Crystals of space group P2_1: net spin moment per atom and band gap on the k-point mesh

The rows hold 13 crystals of space group P2_1. Their net spin moment per atom and band gap on the k-point mesh are calculated values, obtained with r2SCAN in VASP 6.6.1. The structures were relaxed beforehand with PBE+U. Gaps under 0.1 eV are given as zero. The mean atomic masses need no calculation. The formulas fix them.

| crystal | mean atomic mass (u) | net moment per atom (μB) | gap on the k-point mesh (eV) |
|---|---|---|---|
| RbFePO4 | 34 | 0.00 | 0.93 |
| K2MnCr2O7 | 29 | 0.00 | 0.42 |
| RbMnPO4 | 34 | 0.00 | 3.00 |
| Ni4Sb2O9 | 41 | 0.04 | 0.00 |
| NbVBi3O9 | 65 | 0.07 | 0.73 |
| Fe2BiSb2O7 | 56 | 0.07 | 0.00 |
| Sr2Al3NiO8 | 32 | 0.21 | 1.67 |
| NbMnBi3O9 | 66 | 0.21 | 1.23 |
| MnP2O7 | 23 | 0.30 | 1.48 |
| MnI3O9 | 45 | 0.31 | 0.86 |
| NaCrOF3 | 25 | 0.33 | 0.62 |
| Ba2LaMnO5 | 61 | 0.44 | 1.38 |
| Ba2Cr2SiO7 | 43 | 0.50 | 0.84 |

Net spin moment per atom and mean atomic mass show no clear relation in this table.